None of the values in this table are measured. The surface energy, ionisation energy, electron affinity and mean nearest-neighbour distance of these 8 films with (110) faces come from PBEsol calculations carried out in the unnamed code.

| crystal | crystal structure | film | surface energy (J/m²) | ionisation energy (eV) | electron affinity (eV) | mean nearest-neighbour distance (Å) |
|---|---|---|---|---|---|---|
| PtSnTe4(110) | Imma | 11.4 Å | 0.334 | 4.9 | 4.8 | 2.69 |
| Ga2GeTe(110) | I-42d | 8.4 Å | 0.577 | 4.6 | 4.1 | 2.50 |
| GaAlP2(110) | I-42d | 7.7 Å | 0.932 | 5.6 | 4.4 | 2.33 |
| MgF2(110) | rutile | 9.8 Å | 0.679 | 8.8 | 2.9 | 1.95 |
| GaN(110) | zinc blende | 14.6 Å | 1.943 | 5.8 | 4.3 | 1.92 |
| GeO2(110) | rutile | 6.3 Å | 0.832 | 8.1 | 6.2 | 1.82 |
| SiGeO4(110) | I4_1md | 4.3 Å | 1.052 | 8.7 | 5.5 | 1.74 |
| YPO4(110) | I4_1/amd | 9.7 Å | 0.946 | 7.4 | 2.5 | 1.67 |

If we sort the table by surface energy, GaN(110) comes out on top with 1.943 J/m² and PtSnTe4(110) at the bottom with 0.334 J/m². Here surface energy and mean nearest-neighbour distance tend to go in opposite directions: where the surface energy is higher, the mean nearest-neighbour distance is mostly smaller. A counterexample is GaN(110), which has a higher surface energy than YPO4(110) (1.943 J/m² against 0.946 J/m²) and still a mean nearest-neighbour distance that is larger (1.92 Å against 1.67 Å).